None of the numbers below were measured. The band gaps of these 9 crystals that contain selenium were calculated with PBE in GPAW 26.7.0. The atomic positions and cell shapes come from an earlier relaxation with PBEsol. The mean atomic mass is simply worked out from the formula, not calculated like the other properties.

| crystal | structure | band gap (eV) | mean atomic mass (u) |
|---|---|---|---|
| Hg4Te3Se | P3m1 | 0.0 | 158 |
| SnPb2Se2S | Immm | 0.0 | 121 |
| NbTl3Se2S2 | Fmm2 | 1.5 | 116 |
| GeSnTeSe | R3m | 0.2 | 99 |
| ZnCdTeSe | R3m | 0.8 | 96 |
| Cd3TeSeS | Cm | 0.5 | 96 |
| ZnPbSeS | R3m | 0.8 | 96 |
| Ga2Se3 | P6_122 | 1.2 | 75 |
| Mg3SeO6 | R-3 | 2.5 | 25 |

Among the 4 crystals that contain tellurium, the mean band gap is 0.4 eV. The remaining crystals average 1.2 eV. Here band gap and mean atomic mass pull in opposite directions. Where the band gap is larger, the mean atomic mass is usually lower. The trend does not hold for NbTl3Se2S2 and Cd3TeSeS. With 1.5 eV against 0.5 eV, NbTl3Se2S2 is the one whose band gap is larger, but its mean atomic mass is higher (116 u against 96 u). Not all of these crystals are necessarily real. Calculations of this kind do not show which ones can be made, and a few exist only on paper.